# Crystals of two elements: shear modulus and formation energy

Below are shear modulus and formation energy of 14 crystals of two elements. All values were calculated with WC in SIESTA.

| crystal | shear modulus (GPa) | formation energy (eV/atom) |
|---|---|---|
| SiC (rock salt) | 212 | 0.4266 |
| FeAu3 (Cu3Au type) | 9 | 0.2233 |
| Fe3Au (Cu3Au type) | 54 | 0.1660 |
| Li2La (cubic Laves) | 7 | 0.1133 |
| TaNb (CsCl type) | 50 | 0.0016 |
| MnZn3 (Cu3Au type) | 72 | −0.0478 |
| AlSb (Pa-3) | 31 | −0.0572 |
| AuSn (NiAs type) | 17 | −0.1257 |
| AlSb (wurtzite) | 29 | −0.1379 |
| ZnTe (zinc blende) | 23 | −0.2525 |
| LiPd (CsCl type) | 33 | −0.3902 |
| LiPd (R-3m) | 35 | −0.4142 |
| CuO (P4_2/mmc) | 18 | −0.5875 |
| SnO2 (rutile) | 76 | −1.7035 |

Shear modulus is highest for SiC (212 GPa) and lowest for Li2La (7 GPa). Sorting by shear modulus gives no clear trend in formation energy.